The table below covers 13 crystals of two elements and gives the Fermi velocity, net spin moment per atom and degree of spin polarisation near the Fermi level of each. PBEsol calculations in SIESTA 5.4.2 supply every value.

| crystal | mean Fermi velocity (×10⁵ m/s) | net moment per atom (μB) | degree of spin polarisation (%) |
|---|---|---|---|
| NiPd (Pmmn) | 2.31 | 0.52 | 80.1 |
| CoNi3 (Cmmm) | 2.52 | 0.90 | 77.1 |
| Ni3Au (R-3m) | 2.31 | 0.44 | 75.8 |
| NiPd (P-3m1) | 2.04 | 0.51 | 75.6 |
| Ni2Pt (I4/mmm) | 2.88 | 0.54 | 69.2 |
| FePt (R-3m) | 4.37 | 1.60 | 53.3 |
| MnZn (CsCl type) | 3.11 | 1.39 | 50.4 |
| FeMo (CsCl type) | 3.82 | 0.96 | 45.2 |
| FeCu (WC type) | 3.86 | 1.20 | 34.7 |
| MnAs (P6_3/mmc) | 3.43 | 1.65 | 21.9 |
| NbCo (WC type) | 3.19 | 0.28 | 8.9 |
| AlCo (WC type) | 4.26 | 0.26 | 7.3 |
| CrAu3 (Cu3Au type) | 5.40 | 1.14 | 2.2 |

NiPd (P-3m1) shows the lowest Fermi velocity (2.04 ×10⁵ m/s), while CrAu3 shows the highest (5.40 ×10⁵ m/s). In most cases, a crystal whose degree of spin polarisation near the Fermi level is higher has a lower Fermi velocity. FePt breaks the pattern relative to NbCo. Its degree of spin polarisation near the Fermi level is higher (53.3 % against 8.9 %), while its Fermi velocity is higher (4.37 ×10⁵ m/s against 3.19 ×10⁵ m/s).